Electron affinity, band gap and ionisation energy for a set of films that contain calcium

The values below are calculated, not measured. They give the electron affinity, band gap and ionisation energy of 11 films that contain calcium, from HSE06 runs in VASP 6.6.1. The atomic positions and cells had been relaxed with PBEsol before these runs.

| crystal | crystal structure | film | electron affinity (eV) | band gap (eV) | ionisation energy (eV) |
|---|---|---|---|---|---|
| CaBr2(001) | Pnnm | 8.6 Å | 2.0 | 5.7 | 7.7 |
| CaHF(110) | half-Heusler | 11.5 Å | 0.9 | 4.8 | 5.7 |
| CaTiO3(001) | Pnma | 5.3 Å | 2.4 | 4.6 | 7.1 |
| CaO(001) | – | 14 Å, Ca at the surface | 1.1 | 4.0 | 5.1 |
| Sr4Ca6S5F10(11-20) | – | 10 Å, Sr at the surface | 1.1 | 3.6 | 4.6 |
| Sr2Ca2H7F(010) | – | 14 Å, F at the surface | 1.0 | 3.5 | 4.4 |
| CaH2(110) | fluorite | 11.4 Å | 1.7 | 1.7 | 3.4 |
| SrCaPBr(110) | – | 9 Å, Ca at the surface | 2.3 | 1.3 | 3.7 |
| CaLiGaAs2(11-20) | P3m1 | 8.3 Å | 3.2 | 1.3 | 4.5 |
| CaCd2As2(11-20) | P-3m1 | 8.7 Å | 3.4 | 1.1 | 4.5 |
| CaCdTe2(110) | – | 9 Å, Cd at the surface | 5.0 | 0.8 | 5.8 |

CaCdTe2(110) has the largest electron affinity in the table, 5.0 eV. CaHF(110) has the smallest, 0.9 eV. The band gap and the electron affinity tend to move in opposite ways. A larger band gap usually comes with a smaller electron affinity. Among the departures from this tendency is CaBr2(001). Its band gap of 5.7 eV exceeds the 3.5 eV of Sr2Ca2H7F(010), whereas its electron affinity (2.0 eV) is larger than the 1.0 eV found for Sr2Ca2H7F(010). Of the crystals here, 3 contain fluorine. For them the mean electron affinity is 1.0 eV, against 2.6 eV for the others.